Calculated values of work function and surface energy for 10 films that contain iridium follow. Method: LDA. Program: SIESTA 5.4.2.

| crystal | crystal structure | film | work function (eV) | surface energy (J/m²) |
|---|---|---|---|---|
| LiIr(11-20) | WC type | 7.9 Å | 3.509 | 2.64 |
| Ba2IrO4(001) | I4/mmm | 6.5 Å | 1.890 | 0.68 |
| Zr2AuIrSn2(11-20) | R3m | 9.0 Å | 4.161 | 2.09 |
| PtIrGe2(100) | Pmn2_1 | 3.6 Å | 4.955 | 1.56 |
| NiIrSi2(100) | Pmn2_1 | 7.0 Å | 4.951 | 2.58 |
| IrO2(001) | rutile | 8.0 Å | 4.835 | 3.41 |
| Al3Ir(11-20) | P6_3/mmc | 10.7 Å | 4.515 | 1.58 |
| IrRuO4(100) | P-42_1m | 6.7 Å | 5.820 | 2.56 |
| Ir5Ru(010) | C2/m | 4.0 Å | 4.526 | 4.02 |
| IrWO4(010) | Cmmm | 6.7 Å | 5.353 | 1.61 |

The surface energy and the work function show no consistent connection here. Ba2IrO4(001) sits at the bottom in work function with 1.890 eV. IrRuO4(100) sits at the top with 5.820 eV.